### Comparison of crystals of space group Fm-3m by bulk modulus and phonon-limited resistivity at 300 K

Calculated values of bulk modulus and phonon-limited resistivity at 300 K for 10 crystals of space group Fm-3m are collected in the table. All calculations used PBEsol and were run in the unnamed plane-wave code.

```json
[
  {"crystal": "Al7Pt", "bulk modulus (GPa)": 112.66, "resistivity from phonons at 300 K (μΩ cm)": 11},
  {"crystal": "K2NbRuO6", "bulk modulus (GPa)": 192.43, "resistivity from phonons at 300 K (μΩ cm)": 15},
  {"crystal": "LiAg7", "bulk modulus (GPa)": 102.31, "resistivity from phonons at 300 K (μΩ cm)": 3},
  {"crystal": "Nb3Mo", "bulk modulus (GPa)": 205.79, "resistivity from phonons at 300 K (μΩ cm)": 9},
  {"crystal": "LiPt7", "bulk modulus (GPa)": 253.80, "resistivity from phonons at 300 K (μΩ cm)": 10},
  {"crystal": "Ba2ZrTaO6", "bulk modulus (GPa)": 177.38, "resistivity from phonons at 300 K (μΩ cm)": 15},
  {"crystal": "InPt7", "bulk modulus (GPa)": 257.50, "resistivity from phonons at 300 K (μΩ cm)": 14},
  {"crystal": "Cu7Ge", "bulk modulus (GPa)": 158.42, "resistivity from phonons at 300 K (μΩ cm)": 6},
  {"crystal": "GaCu7", "bulk modulus (GPa)": 160.33, "resistivity from phonons at 300 K (μΩ cm)": 4},
  {"crystal": "Sc6Ga2O", "bulk modulus (GPa)": 86.90, "resistivity from phonons at 300 K (μΩ cm)": 59}
]
```

No crystal in the table exceeds InPt7 in bulk modulus, at 257.50 GPa, and none falls below Sc6Ga2O, at 86.90 GPa. Ranked by bulk modulus, the crystals show no orderly sequence in phonon-limited resistivity at 300 K.